Crystals that contain zirconium: density and volume per atom

The table below lists the density and volume per atom of 18 crystals that contain zirconium, calculated with MACE-MPA-0+D3(BJ) in MACE.

| crystal | structure | density (g/cm³) | volume per atom (Å³) |
|---|---|---|---|
| ZrSiC2 | P3m1 | 4.471 | 13.307 |
| SrCaZr2O6 | P4/mmm | 4.695 | 14.365 |
| Zr4As4C | I4/mmm | 4.906 | 25.444 |
| Li2ZrTeO6 | R3 | 4.971 | 10.979 |
| SrZrO3 | R3c | 5.304 | 14.204 |
| BaSrZr2O6 | Pmm2 | 5.617 | 14.880 |
| LiZr2BiO6 | Pmm2 | 5.653 | 14.522 |
| ZrHf2TiBr4N4 | Fmm2 | 5.963 | 20.229 |
| Ba3ZrTi2O9 | P4mm | 6.005 | 13.696 |
| ZrTe5 | Cmcm | 6.162 | 32.754 |
| ZrCdO3 | R3c | 6.298 | 13.270 |
| SrZrTiPbO6 | Pmm2 | 6.429 | 13.687 |
| Sr2ZrHfO6 | I4/m | 6.449 | 13.929 |
| Zr3HfSe8 | P-4m2 | 6.465 | 23.199 |
| Zr2Hf3Se10 | P-3m1 | 6.910 | 24.152 |
| ZrHfTi2Pb4O12 | I4mm | 8.433 | 13.648 |
| ZrHf2O6 | P-3m1 | 9.212 | 10.899 |
| ZrHf3O8 | Amm2 | 9.344 | 11.176 |

Sorting by the volume per atom does not put the density in any recognisable order here. A density in g/cm³ is 1.6605 times the mean atomic mass in u divided by the volume per atom in Å³. ZrHf3O8 has the highest density in the table, 9.344 g/cm³, and ZrSiC2 the lowest, 4.471 g/cm³.